**Volume per atom and density of crystals of space group R3**

For 6 crystals of space group R3, the volume per atom and density were calculated with LDA in VASP 6.6.1 and are given in the table. The mean atomic mass is given by the composition and needs no calculation.

```
crystal    mean atomic mass (u)  volume per atom (Å³)  density (g/cm³)
ZrPbBi2O6                  81.2                 15.08            8.947
HfPbBi2O6                  90.0                 14.97            9.982
TiPbBi2O6                  76.9                 14.33            8.911
Al4Ni3Pt                   59.9                 12.39            8.027
KNaTaNbO6                  43.2                 12.14            5.908
HfTiPt2O6                  71.3                 11.37           10.406
```

As a tendency, the volume per atom increases with the mean atomic mass. The tendency does not hold for HfPbBi2O6 and ZrPbBi2O6. Although HfPbBi2O6 has a higher mean atomic mass, 90.0 u against 81.2 u, its volume per atom of 14.97 Å³ is smaller than the 15.08 Å³ of ZrPbBi2O6. Along the series TiPbBi2O6 14.33 Å³, ZrPbBi2O6 15.08 Å³, HfPbBi2O6 14.97 Å³, the steps down the group change the volume per atom in both directions.